**Computed values: density of states near the Fermi level, change in volume per atom and distance to the site's neighbours of point defects in crystals that contain tin**

Below you will find 12 point defects in crystals that contain tin. Their density of states near the Fermi level, change in volume per atom and distance to the site's neighbours were calculated with PBE, and CP2K 2026.2 was the program used.

| crystal | crystal structure | defect | DOS within 0.4 eV of the Fermi level (states/eV per atom) | change in volume (%) | mean distance to neighbours (Å) |
|---|---|---|---|---|---|
| Cd2Ni3Sn2 | C2/m | 10% In | 0.640 | -0.145 | 2.712 |
| PtSn | NiAs type | 6.25% Ag | 0.411 | 0.683 | 2.846 |
| SnAs | rock salt | 6.25% Sb | 0.392 | 1.452 | 3.018 |
| Sr4Sn2BiSbP4 | I4mm | Ca-doped, cell of 24 atoms | 0.304 | -1.217 | 3.122 |
| InAg5Sn2 | Pmm2 | 12.5% Ga | 0.303 | -1.018 | 2.995 |
| Si7Sn5 | Cm | 14.3% As | 0.250 | 2.007 | 2.733 |
| Si4GeSn3 | P2 | 25% Bi | 0.220 | 11.391 | 2.831 |
| Ge4Sn | Imm2 | 12.5% As | 0.214 | 2.259 | 2.539 |
| Si3GeSn4 | Pm | 12.5% Sb | 0.208 | 0.980 | 2.759 |
| Si3GeSn2 | P3m1 | 12.5% P | 0.174 | -3.281 | 2.398 |
| Si3GeSnC3 | P3m1 | 16.7% N | 0.171 | 0.775 | 1.974 |
| Si2GeSnC2 | P3m1 | 25% As | 0.129 | -1.471 | 2.075 |

Among these crystals, Cd2Ni3Sn2 with 10% In has the highest density of states near the Fermi level (0.640 states/eV per atom). The lowest value, 0.129 states/eV per atom, is found for Si2GeSnC2 with 25% As. As a general pattern, the density of states near the Fermi level tends to be higher where the distance to the site's neighbours is larger. Some crystals may not follow it.

Exceptions do occur, such as InAg5Sn2 with 12.5% Ga compared with Cd2Ni3Sn2 with 10% In. With 2.995 Å against 2.712 Å, InAg5Sn2 with 12.5% Ga has the larger distance to the site's neighbours, but its density of states near the Fermi level (0.303 states/eV per atom) is lower than that of Cd2Ni3Sn2 with 10% In (0.640 states/eV per atom). Splitting the table into two groups helps. Those that contain germanium, 6 crystals in all, average 0.186 states/eV per atom in density of states near the Fermi level, compared with 0.383 states/eV per atom for the rest.